## Crystals of four elements: volume per atom and formation energy

Using VASP 6.6.1 with PBE+D3(BJ), we calculated the volume per atom and formation energy for 7 crystals of four elements. The table shows what came out. The mean atomic mass simply follows from each formula and does not come from the calculations.

| crystal | structure | mean atomic mass (u) | volume per atom (Å³) | formation energy (eV/atom) |
|---|---|---|---|---|
| Li2H2SO5 | P2_1 | 12.8 | 10.10 | -1.725 |
| ScNbP2Cl2 | P-6m2 | 45.1 | 18.84 | -0.537 |
| W2Mo2TeSe7 | P3m1 | 103.3 | 20.32 | -0.544 |
| Zr2W2Se5S3 | P3m1 | 86.8 | 20.99 | -0.924 |
| Ga2Au2SeS3 | P3m1 | 88.6 | 21.65 | -0.177 |
| Sr2CuI2O2 | I4/mmm | 74.9 | 22.74 | -1.924 |
| W3MoTe6Se2 | Pm | 130.9 | 23.73 | -0.221 |

The volume per atom spans from 10.10 Å³ for Li2H2SO5 to 23.73 Å³ for W3MoTe6Se2. On the whole, the volume per atom goes up with the mean atomic mass: where the mean atomic mass is higher, the volume per atom tends to be larger too. W2Mo2TeSe7 and Sr2CuI2O2 go against this. Although W2Mo2TeSe7 has the higher mean atomic mass of the two, 103.3 u against 74.9 u, its volume per atom is smaller, 20.32 Å³ against 22.74 Å³.